Calculated elastic constant C44 and electron–phonon coupling constant of crystals that contain molybdenum

Listed: elastic constant C44 and electron–phonon coupling constant of 13 crystals that contain molybdenum, computed with PBEsol in the unnamed code.

```
crystal   structure  C44 (GPa)  electron–phonon coupling λ
TaPt6Mo       P-6m2      87.00                       0.312
TaWMo2        F-43m     103.55                       0.256
VMo7         P4/mmm     101.44                       0.330
Nb2Mo3N5      P-6m2     161.79                       0.918
TiNbMo2       F-43m      45.23                       0.575
NbMo2CN2      P-6m2     225.06                       0.262
VMo3N4        P-6m2     167.51                       0.814
TaAlMoC      P6_3mc     157.58                       0.351
Ti2CuMo      P4/mmm      36.96                       0.583
TaMoN2          P-6     134.99                       0.744
ZrTiIrMo      F-43m      72.98                       0.664
Al2RuMo5      P-4m2     102.56                       0.389
NbAlMo2      P4/mmm      67.18                       1.001
```

Knowing the electron–phonon coupling constant of a crystal here says little about its elastic constant C44. At 1.001, the electron–phonon coupling constant of NbAlMo2 is the largest in the table. The smallest is that of TaWMo2, at 0.256.